Exercise: lattice parameter a and density for crystals of space group Pa-3

The lattice parameter a and density of 9 crystals of space group Pa-3 were calculated with optB88-vdW. The program was CP2K 2026.2. The results are in the table. The mean atomic mass was worked out from the formula. It is not a result of the calculations.

| crystal | a (Å) | density (g/cm³) | mean atomic mass (u) |
|---|---|---|---|
| TaSe2 | 6.42 | 8.51 | 113 |
| PdP2 | 5.80 | 5.72 | 56 |
| MgO2 | 4.90 | 3.18 | 19 |
| CdS2 | 6.40 | 4.46 | 59 |
| PtS2 | 5.94 | 8.23 | 86 |
| PdSb2 | 6.66 | 7.87 | 117 |
| SnS2 | 6.45 | 4.52 | 61 |
| GaSb2 | 6.99 | 6.10 | 104 |
| GeS2 | 6.11 | 3.97 | 46 |

TaSe2 has the highest density in the table, 8.51 g/cm³. The lowest density belongs to MgO2, with 3.18 g/cm³. The density and the mean atomic mass mostly rise together. A crystal with a higher density usually has a higher mean atomic mass.

Not every pair follows the trend. Take TaSe2 and PdSb2, with a density of 8.51 g/cm³ and 7.87 g/cm³. The mean atomic mass values are 113 u and 117 u. So the mean atomic mass of TaSe2 is lower, against the trend. Density equals mean atomic mass divided by volume per atom. For PdSb2 the volume per atom is 24.62 Å³. For TaSe2 it is 22.03 Å³. This difference outweighs the heavier atoms of PdSb2, and so PdSb2 is less dense.